### Table of mean nearest-neighbour distance and band gap for crystals that contain bismuth

This table contains 13 crystals that contain bismuth with their mean nearest-neighbour distance and band gap, calculated with r2SCAN+rVV10 in the unnamed code. Unlike the other columns, mean atomic mass does not come from the calculations but from the formula.

```
crystal	structure	mean atomic mass (u)	mean nearest-neighbour distance (Å)	band gap (eV)
AgBiP2Se6	R-3	85.3	2.3276	1.639
Bi2SO2	Pnnm	96.4	2.3966	1.171
Ca2NbBiO6	Pmm2	47.8	2.0456	1.688
TaSn2BiO6	Amm2	72.3	2.0287	2.566
LaNiBi	half-Heusler	135.5	2.8889	0.500
Sr2Ti2Bi2OF2	I4/mmm	82.5	2.4336	0.000
BiI	rock salt	167.9	3.3331	0.000
Sr6GaBiO2	P4/mmm	83.6	2.7491	0.000
Ba6GaBiO2	P4/mmm	113.5	2.9176	0.000
Y2Bi2SbCl	P3m1	125.5	3.0285	0.000
TlBi	P4/mmm	206.7	3.3943	0.000
Bi2Sb2Te3S3	Pm	114.0	2.7814	0.228
Bi5SbTe7Se2	P3m1	147.9	3.0455	0.214
```

The data show a general tendency for mean nearest-neighbour distance to fall as band gap rises. Bi5SbTe7Se2 departs from the tendency relative to Sr2Ti2Bi2OF2: band gap 0.214 eV against 0.000 eV, mean nearest-neighbour distance 3.0455 Å against 2.4336 Å. Its mean nearest-neighbour distance is thus larger although its band gap is larger. Another case: LaNiBi has a larger band gap than Sr6GaBiO2 (0.500 eV vs. 0.000 eV), while the mean nearest-neighbour distance of LaNiBi (2.8889 Å) is larger than that of Sr6GaBiO2 (2.7491 Å).